We report here the density of states near the Fermi level, distance to the site's neighbours, substitution energy and change in volume per atom of 8 aluminium-doped crystals, each calculated with PBE in Quantum ESPRESSO.

| crystal | crystal structure | defect | DOS within 0.4 eV of the Fermi level (states/eV per atom) | mean distance to neighbours (Å) | substitution energy (eV) | change in volume (%) |
|---|---|---|---|---|---|---|
| RhO2 | P4_2/mnm | Al-doped, cell of 24 atoms | 0.5 | 1.916 | -4.948 | -1.683 |
| PdPtSi2 | P4mm | Al-doped, cell of 32 atoms | 0.2 | 2.583 | -1.083 | 0.077 |
| Ru | fcc | Al-doped, cell of 27 atoms | 1.1 | 2.742 | -0.954 | 0.319 |
| ZnBe4Pd | F-43m | Al-doped, cell of 24 atoms | 0.1 | 2.591 | -0.551 | 0.224 |
| In2Pt | antifluorite | Al-doped, cell of 24 atoms | 0.4 | 2.669 | -0.315 | -1.301 |
| TiPdGe | P-62m | Al-doped, cell of 27 atoms | 0.7 | 2.666 | 0.574 | 0.205 |
| BaHg | CsCl type | Al-doped, cell of 32 atoms | 0.8 | 3.617 | 0.953 | -0.244 |
| La3Sn | Cu3Au type | Al-doped, cell of 32 atoms | 1.2 | 3.550 | 1.150 | -0.401 |

With few exceptions, the distance to the site's neighbours is larger where the density of states near the Fermi level is higher. One departure from this trend involves Al-doped RhO2 and Al-doped ZnBe4Pd: although the density of states near the Fermi level of Al-doped RhO2 is higher (0.5 states/eV per atom versus 0.1 states/eV per atom), its distance to the site's neighbours, 1.916 Å, is smaller than that of Al-doped ZnBe4Pd, 2.591 Å. At 1.2 states/eV per atom, the density of states near the Fermi level of Al-doped La3Sn is the highest in the table. That of Al-doped ZnBe4Pd, 0.1 states/eV per atom, is the lowest. The 3 crystals that contain palladium have a mean density of states near the Fermi level of 0.3 states/eV per atom, compared with 0.8 states/eV per atom for the rest.

Only neutral defects are treated, and their energies correspond to atoms exchanged with the pure elements.